Results for nitrogen vacancies in crystals that contain nitrogen: defect formation energy, outward shift of the neighbours and maximum shift of a host atom

For 18 nitrogen vacancies in crystals that contain nitrogen, the table gives the defect formation energy, outward shift of the neighbours and maximum shift of a host atom. The values come from calculations with SevenNet-0, carried out in SevenNet.

\begin{tabular}{lrrrrr}
\hline
crystal & crystal structure & defect & defect formation energy (eV) & mean outward shift of neighbours (Å) & max. shift of a host atom (Å) \\
\hline
Si2GeSn3N8 & Pm & N vacancy (site 4 of 8), cell of 27 atoms & 0.951 & 0.96 & 1.0 \\
TiN & rock salt & N vacancy, cell of 31 atoms & -0.903 & 0.09 & 0.1 \\
Zr2N & P4\_2/mnm & N vacancy, cell of 23 atoms & -0.440 & 0.08 & 0.3 \\
Hf4TiC2N3 & R3m & N vacancy (site 1 of 3), cell of 29 atoms & 3.523 & 0.04 & 0.1 \\
Sc3AlIn3N7 & Cm & N vacancy (next to 2 Al, 3 In and 1 Sc), cell of 27 atoms & 2.059 & 0.03 & 0.5 \\
W2MoN3 & P-6m2 & N vacancy (next to 3 Mo and 3 W), cell of 23 atoms & 1.229 & 0.03 & 0.1 \\
ZrHf2CN2 & P-3m1 & N vacancy, cell of 23 atoms & 3.292 & 0.03 & 0.0 \\
Sc4InN5 & R-3m & N vacancy (site 3 of 3), cell of 29 atoms & 2.017 & 0.03 & 0.1 \\
ZnGeN2 & R3m & N vacancy (next to 1 Ge and 3 Zn), cell of 27 atoms & 0.791 & 0.02 & 0.3 \\
Al3Ga2InN6 & Cm & N vacancy (site 2 of 6), cell of 35 atoms & 4.568 & 0.02 & 0.3 \\
Ti2N & P4\_2/mnm & N vacancy, cell of 23 atoms & 0.402 & 0.01 & 0.0 \\
WMo3N4 & P-3m1 & N vacancy (next to 3 Mo and 3 W), cell of 31 atoms & 1.228 & 0.01 & 0.1 \\
Ta2NbN3 & P3 & N vacancy (next to 2 Nb and 3 Ta), cell of 35 atoms & 2.091 & -0.03 & 0.2 \\
Fe3N & P6\_322 & N vacancy, cell of 23 atoms & 1.017 & -0.07 & 0.1 \\
Al3GaIn2N6 & P3m1 & N vacancy (site 6 of 6), cell of 35 atoms & 1.023 & -0.09 & 0.2 \\
Si5GeN8 & Pm & N vacancy (site 8 of 8), cell of 27 atoms & 5.494 & -0.10 & 0.1 \\
AlN & – & N vacancy, sheet, cell of 31 atoms & 2.782 & -0.14 & 0.1 \\
NbMoN2 & P-6m2 & N vacancy, cell of 47 atoms & -0.470 & -0.16 & 0.2 \\
\hline
\end{tabular}

The defect formation energy is highest for the N vacancy in Si5GeN8 (5.494 eV). It is lowest for the N vacancy in TiN (-0.903 eV). The defect formation energy and the maximum shift of a host atom show no clear relation in this table. The defects are neutral. Their energies refer to atoms exchanged with the pure elements.